**Table of mean nearest-neighbour distance, density and band gap for crystals that contain iodine**

Below are PBEsol values of mean nearest-neighbour distance, density and band gap for 12 crystals that contain iodine, all calculated with VASP.

| crystal | structure | mean nearest-neighbour distance (Å) | density (g/cm³) | band gap (eV) |
|---|---|---|---|---|
| Na4I3Br | Pm-3m | 3.15 | 3.7 | 3.671 |
| Zn2SbI | P-6m2 | 2.83 | 6.4 | 0.000 |
| AuI | zinc blende | 2.76 | 8.3 | 0.000 |
| Ca2AgIO6 | Fm-3m | 2.13 | 5.0 | 0.000 |
| K2SI3Br3 | R3m | 2.82 | 4.0 | 0.525 |
| SrCaPI | Pmm2 | 2.86 | 2.9 | 0.670 |
| Cs3I2Br | C2/m | 3.77 | 4.7 | 3.819 |
| LuI2 | fluorite | 3.17 | 7.2 | 0.000 |
| Rb2CdI3Cl | Immm | 3.05 | 4.2 | 1.874 |
| Ca6As2I3Br3 | P-4m2 | 2.95 | 3.9 | 1.293 |
| CsCrI3 | P6_3/mmc | 3.05 | 5.1 | 0.000 |
| CsAg2IBrCl | Pmmn | 2.79 | 4.8 | 2.120 |

The density is usually lower where the band gap is larger. Compared with SrCaPI, Cs3I2Br has a larger band gap (3.819 eV versus 0.670 eV) and yet a higher density (4.7 g/cm³ versus 2.9 g/cm³). Values of density range from 2.9 g/cm³ for SrCaPI to 8.3 g/cm³ for AuI. The 3 crystals that contain calcium have a mean density of 3.9 g/cm³, the others one of 5.4 g/cm³.